Crystals of space group C2: calculated densities

The densities of 14 crystals of space group C2 are tabulated below. I obtained them from calculations with LDA, carried out in CP2K 2026.2. Unlike the calculated columns, the mean atomic mass needs nothing beyond the formula.

```
crystal,mean atomic mass (u),density (g/cm³)
Al3Ga2P5,37.5,3.132
Al4N3F3,20.7,3.643
YScSi2O7,27.5,3.896
CsRbLa2Si8,60.1,4.316
Si5Ge7,54.1,4.784
Al3Ga2Sb5,82.9,4.892
Al2Ag2Se3S,67.3,4.982
ScInGe2O7,37.9,5.125
Ga2Ag2SeS3,66.3,5.185
ZrTiSi3Ge,49.3,5.399
Y2ScCu2AgO6,46.1,5.409
Ga2In4Sb3P3,88.1,5.429
Ga2CuAgTe2Se2,90.5,5.995
Al3Ag5,77.5,8.174
```

The data show a positive link between mean atomic mass and density, although some crystals may not follow it. An example against the trend: Al3Ga2Sb5 has a higher mean atomic mass than Y2ScCu2AgO6, 82.9 u compared with 46.1 u, and still a lower density, 4.892 g/cm³ compared with 5.409 g/cm³. I attribute the lower density of Al3Ga2Sb5 to volume per atom alone. At 28.145 Å³ against 14.165 Å³ for Y2ScCu2AgO6, the extra room more than offsets the heavier atoms. CsRbLa2Si8 and ScInGe2O7 are a second exception: CsRbLa2Si8 has the higher mean atomic mass (60.1 u against 37.9 u), yet its density of 4.316 g/cm³ is lower than the 5.125 g/cm³ of ScInGe2O7. The atoms of CsRbLa2Si8 are heavier than those of ScInGe2O7, yet CsRbLa2Si8 is less dense. Each atom takes up more room (23.114 Å³ against 12.283 Å³), and that explains it. I split the table into the 5 crystals that contain silver and the remainder. The mean density is 5.949 g/cm³ in the first group and 4.513 g/cm³ in the second.